Here we collect the elastic constant C13, c-axis thermal expansion coefficient at 300 K and longitudinal speed of sound of 6 crystals of three elements. The values come from calculations with PET-OMAD-S, run in UPET.

| crystal | structure | C13 (GPa) | c-axis thermal expansion coefficient at 300 K (×10⁻⁶/K) | longitudinal speed of sound (km/s) |
|---|---|---|---|---|
| InAuPd2 | P-3m1 | 128 | -6 | 3.81 |
| Ga2PN | R3m | 64 | 1 | 6.09 |
| ZrHfN2 | R-3m | 190 | 1 | 6.44 |
| GaInN2 | R-3m | 99 | 6 | 6.25 |
| K2HgO2 | I4/mmm | 20 | 13 | 3.20 |
| NaYO2 | R-3m | 34 | 26 | 5.84 |

There is a trend between the elastic constant C13 and the longitudinal speed of sound. Crystals with a higher elastic constant C13 mostly show a higher longitudinal speed of sound. InAuPd2 and Ga2PN go against this trend. InAuPd2 has the higher elastic constant C13 of the two, 128 GPa against 64 GPa. Yet its longitudinal speed of sound is lower: 3.81 km/s against 6.09 km/s. Of all crystals here, ZrHfN2 has the highest longitudinal speed of sound, with 6.44 km/s. At the other end is K2HgO2, with 3.20 km/s.